Calculated elastic constant C33 and transverse speed of sound, crystals that contain silver

For 12 crystals that contain silver, the elastic constant C33 and transverse speed of sound were calculated with MACE-MPA-0 using MACE 0.3.16. The results are tabulated below. The mean atomic mass in the table was not calculated in these runs. It follows from the formula.

| crystal | mean atomic mass (u) | C33 (GPa) | transverse speed of sound (km/s) |
|---|---|---|---|
| Ti3Ag2P6TeO24 (R3) | 29.35 | 131.8 | 3.4 |
| Li4AlAgAu2 (R-3m) | 69.57 | 112.5 | 1.4 |
| Ca2GaAgTe4 (I-42m) | 96.02 | 32.9 | 1.2 |
| AlCuAg (P3m1) | 66.13 | 182.4 | 2.2 |
| Al2CuAg (P4/mmm) | 56.34 | 108.7 | 1.9 |
| Y4CdAgHg2 (R-3m) | 122.14 | 110.4 | 1.8 |
| GaCd2AgSe4 (I-42m) | 89.79 | 48.0 | 1.6 |
| TiAlAg (P3m1) | 60.91 | 176.9 | 2.1 |
| CuAgIBr (R3m) | 94.56 | 55.6 | 1.2 |
| In3AgP2Se2 (P-4m2) | 84.03 | 66.9 | 1.9 |
| TiAlNiAg (P4mm) | 60.35 | 188.5 | 2.7 |
| CoAg3 (R-3m) | 95.64 | 152.2 | 1.8 |

Crystals with a higher transverse speed of sound mostly had a higher elastic constant C33 as well. Against this tendency, the elastic constant C33 of In3AgP2Se2 (66.9 GPa) was lower than that of Li4AlAgAu2 (112.5 GPa), even though In3AgP2Se2 had the higher transverse speed of sound (1.9 km/s against 1.4 km/s).

Ti3Ag2P6TeO24 and AlCuAg also went against the trend. Ti3Ag2P6TeO24 had the higher transverse speed of sound of the two (3.4 km/s against 2.2 km/s), but its elastic constant C33 was lower, at 131.8 GPa against 182.4 GPa for AlCuAg. Averaged over the 3 crystals that contain titanium, the elastic constant C33 was 165.7 GPa, against 96.6 GPa for the rest.